Minimum optical phonon frequency, bulk modulus, Debye temperature and Young's modulus in crystals that contain nickel

This table gives calculated minimum optical phonon frequency, bulk modulus, Debye temperature and Young's modulus of 15 crystals that contain nickel. The calculations were done with MACE-MPA-0 in MACE.

| crystal | min. optical phonon at Γ (cm⁻¹) | bulk modulus (GPa) | elastic Debye temperature (K) | Young's modulus (GPa) |
|---|---|---|---|---|
| ScNbNi2 (Pm) | 109 | 133 | 285.9 | 86 |
| HfNiGe2 (Pmn2_1) | 55 | 103 | 239.5 | 87 |
| Fe2NiPt (Cmmm) | 100 | 195 | 380.8 | 222 |
| ZrNi6Si6 (P6/mmm) | −51 | 182 | 588.6 | 269 |
| NiCuRu (Imm2) | 148 | 205 | 399.6 | 204 |
| Al3NiCuRh (Amm2) | 106 | 147 | 422.8 | 152 |
| Fe8Co7Ni (P4/mmm) | 59 | 203 | 511.8 | 257 |
| Fe3Ni2 (Immm) | 96 | 156 | 417.4 | 173 |
| Ni3Sn2Bi2 (Cm) | 71 | 79 | 223.7 | 86 |
| Al3NiCuRu3 (Amm2) | 90 | 181 | 485.4 | 244 |
| Co2NiRuSi8 (Cm) | 85 | 172 | 380.3 | 104 |
| Co2NiPtSi4 (Pm) | 100 | 182 | 462.6 | 217 |
| CoNiPdSi6 (P3m1) | 51 | 168 | 404.6 | 120 |
| Ni3Au2Sb2 (Cm) | 65 | 101 | 209.9 | 80 |
| YNi4Cu (Cmmm) | 89 | 136 | 409.7 | 175 |

ZrNi6Si6 and Ni3Au2Sb2 mark the two ends of the range in Young's modulus, with 269 GPa and 80 GPa. Debye temperature and Young's modulus mostly change together, with higher Debye temperatures going along with higher Young's moduli. The trend does not always hold. Al3NiCuRh has a higher Debye temperature than Fe2NiPt (422.8 K against 380.8 K), yet its Young's modulus is lower: 152 GPa compared with 222 GPa. A mean Young's modulus of 217 GPa holds for the 3 crystals that contain iron. The rest average 152 GPa.

The table reports imaginary phonon frequencies as negative numbers. Where one appears, the structure is not stable in this form.